**Elastic constant C44, formation energy and mean nearest-neighbour distance computed for crystals of three elements**

Calculations with SevenNet-l3i5+D3(BJ) in SevenNet 0.13.0 were carried out for 9 crystals of three elements, and the resulting elastic constant C44, formation energy and mean nearest-neighbour distance are tabulated below. The mean atomic mass column follows directly from the formula, not from the calculations.

```
crystal    structure  C44 (GPa)  formation energy (eV/atom)  mean atomic mass (u)  mean nearest-neighbour distance (Å)
Ga3In2N5         R3m         53                      -0.303                    51                                2.004
ZnHgSe2       P6_3mc         13                      -0.380                   106                                2.519
MgCdSe2        I-42d         21                      -0.879                    74                                2.586
ScInN2        P4/mmm         93                      -0.942                    47                                2.284
Mo4SeS7         P3m1          8                      -0.967                    57                                2.414
Rb3Mo2Cl9   P6_3/mmc          4                      -1.529                    55                                2.648
GdY2N3         P-3m1        104                      -1.830                    63                                2.449
Ca2I3Br         P3m1          4                      -2.021                    90                                3.046
YScF6          P-3m1         29                      -4.021                    31                                2.169
```

Despite almost equal values of mean nearest-neighbour distance, 2.414 Å for Mo4SeS7 and 2.449 Å for GdY2N3, the elastic constant C44 is 8 GPa for the one and 104 GPa for the other. The elastic constant C44 mostly decreases as the mean nearest-neighbour distance increases. An exception is GdY2N3: its mean nearest-neighbour distance is larger than that of YScF6 (2.449 Å against 2.169 Å), yet its elastic constant C44 is higher (104 GPa against 29 GPa). The 3 crystals that contain nitrogen have a mean elastic constant C44 of 83 GPa, the others one of 13 GPa.